What follows is a table of minimum direct gaps for 16 crystals of space group C2/m, computed with LDA in FLEUR. The crystal structures themselves had been relaxed beforehand with a different method, PBE+D3(BJ). The mean atomic mass is not a result of the calculations. It follows directly from the formula.

```
crystal  minimum direct gap (eV)  mean atomic mass (u)
BiI3                       2.192                   147
NbBiI8                     0.362                   132
YI3                        2.362                   117
BiBr3                      2.531                   112
CaCdI4                     2.191                   110
As2Te3                     0.418                   107
YBr3                       3.473                    82
CaCdBr4                    2.769                    79
CuAsBr4                    0.236                    76
ZrHf3S8                    0.616                    74
InS                        1.297                    73
GaAuCl4                    1.093                    68
WMoS4                      1.510                    68
HfSn2S6                    0.675                    68
AlAuCl4                    1.646                    61
CaCdCl4                    3.487                    49
```

CaCdCl4 has the largest minimum direct gap in the table, at 3.487 eV. The smallest minimum direct gap belongs to CuAsBr4, at 0.236 eV. There is no clear pattern linking the mean atomic mass to the minimum direct gap in these data. Look at CaCdCl4 3.487 eV, CaCdBr4 2.769 eV, CaCdI4 2.191 eV, where just one element goes down the periodic table within its group. The minimum direct gap decreases throughout. The 3 crystals that contain calcium have a mean minimum direct gap of 2.816 eV, the others one of 1.416 eV.